The volume per atom and density of 8 crystals of two elements have been calculated with PW91, using VASP. The results are collected in the following table. It should be kept in mind that the mean atomic mass is given by the formula alone. Densities calculated with PW91 are usually slightly too low, since the volumes are usually slightly larger than measured ones.

| crystal | volume per atom (Å³) | density (g/cm³) | mean atomic mass (u) |
|---|---|---|---|
| TiSi2 (Fddd) | 14.24 | 4.04 | 34.7 |
| Mg3Sb2 (P-3m1) | 26.62 | 3.95 | 63.3 |
| PbSe (rock salt) | 30.01 | 7.92 | 143.1 |
| TaSe2 (CdI2 type) | 24.01 | 7.81 | 113.0 |
| MnF2 (P4_2/mnm) | 13.57 | 3.79 | 31.0 |
| TaP (I4_1md) | 15.98 | 11.01 | 106.0 |
| Al2O3 (R-3c) | 8.72 | 3.88 | 20.4 |
| AlCl (rock salt) | 28.10 | 1.84 | 31.2 |

The highest density in the table is found for TaP (11.01 g/cm³), the lowest for AlCl (1.84 g/cm³). Where the density is higher, the mean atomic mass is mostly higher too.

Against the trend, a higher density is found for Al2O3 than for AlCl (3.88 g/cm³ and 1.84 g/cm³), whereas the mean atomic mass of Al2O3 is lower: 20.4 u, compared with 31.2 u. That AlCl is less dense than Al2O3 despite its heavier atoms follows from the space they occupy. The volume per atom is 28.10 Å³ in AlCl and 8.72 Å³ in Al2O3, and since density is mean atomic mass over volume per atom, the larger volume of AlCl decides the comparison.